**Defect formation energy and density of states near the Fermi level of point defects in crystals that contain osmium**

For 7 point defects in crystals that contain osmium I computed the defect formation energy and density of states near the Fermi level with PBE. The calculations were carried out in VASP, and the table summarizes the results.

| crystal | crystal structure | defect | defect formation energy (eV) | DOS within 0.4 eV of the Fermi level (states/eV per atom) |
|---|---|---|---|---|
| OsB2 | Pmmn | H interstitial, cell of 25 atoms | 1.78 | 0.238 |
| Zr2CuOs | P4/mmm | Os vacancy, cell of 31 atoms | 1.48 | 0.814 |
| ZrOs2 | P6_3/mmc | Os vacancy (6-fold site), cell of 35 atoms | 2.87 | 0.921 |
| PtOsO4 | Cmmm | Pt vacancy, cell of 23 atoms | 0.70 | 0.469 |
| HfOs | R-3m | Hf vacancy, +2% biaxial strain in the (111) plane, cell of 31 atoms | 5.18 | 0.337 |
| Nb3Os | Pm-3n | Os-on-Nb antisite, cell of 32 atoms | 1.37 | 0.695 |
| ZrOs | CsCl type | Zr-on-Os antisite, cell of 32 atoms | 0.94 | 0.425 |

I find the highest density of states near the Fermi level for the Os vacancy in ZrOs2 (0.921 states/eV per atom) and the lowest density of states near the Fermi level for the H interstitial in OsB2 (0.238 states/eV per atom). In this table I find no clear relation between the defect formation energy and the density of states near the Fermi level. Averaged over the 3 crystals that contain zirconium, the density of states near the Fermi level is 0.720 states/eV per atom. For the other crystals the mean is 0.435 states/eV per atom. I considered neutral defects only, with energies given relative to the pure elements as the reservoirs for added or removed atoms.